This table collects mean nearest-neighbour distance and density for 8 crystals that contain phosphorus, each calculated with PET-OMAD-S in UPET.

| crystal | mean nearest-neighbour distance (Å) | density (g/cm³) |
|---|---|---|
| SiP2O7 (P6_3/m) | 1.5544 | 2.9 |
| Al2Ga3InP6 (P-4m2) | 2.3786 | 3.7 |
| Al3GaAs2P2 (P3m1) | 2.3957 | 3.5 |
| Zn2CdHgP2Br2 (Pmm2) | 2.4265 | 5.3 |
| La3BePS4 (P-43m) | 2.4501 | 4.3 |
| Ga2InAs2P (I-4m2) | 2.4514 | 5.1 |
| GaIn3As3P (Pm) | 2.5054 | 5.3 |
| Cs2Ni3P2I2 (Fmm2) | 2.5896 | 4.9 |

Crystals with a higher density mostly have a larger mean nearest-neighbour distance as well. Compare Zn2CdHgP2Br2 with Cs2Ni3P2I2. Zn2CdHgP2Br2 has the higher density, 5.3 g/cm³ against 4.9 g/cm³, and still its mean nearest-neighbour distance of 2.4265 Å is smaller than the 2.5896 Å of Cs2Ni3P2I2.